Computed values of formation energy, density and mean nearest-neighbour distance for crystals of space group R-3m

Calculations with PBE+D3(BJ) in VASP yield the formation energy, density and mean nearest-neighbour distance of 7 crystals of space group R-3m, which the table collects. The mean atomic mass is not a result of the calculations but follows directly from the formula.

```
crystal     formation energy (eV/atom)  mean atomic mass (u)  density (g/cm³)  mean nearest-neighbour distance (Å)
InCu                              0.20                  89.2            8.429                                2.761
Sb10Te3                          -0.05                 123.1            6.724                                2.974
La2TeI2                          -1.70                 131.8            5.862                                3.192
AlSb                              0.19                  74.4            5.497                                2.797
P2Se3                             0.03                  59.8            4.930                                2.547
YCl                              -1.56                  62.2            3.776                                2.760
K2SeBr3Cl3                       -1.20                  55.9            3.190                                2.696
```

The mean atomic mass and the mean nearest-neighbour distance mostly rise together: crystals with a higher mean atomic mass usually show a larger mean nearest-neighbour distance. InCu and AlSb depart from this pattern. The mean atomic mass is higher for InCu (89.2 u) than for AlSb (74.4 u), yet the mean nearest-neighbour distance of InCu, at 2.761 Å, is smaller than the 2.797 Å found for AlSb.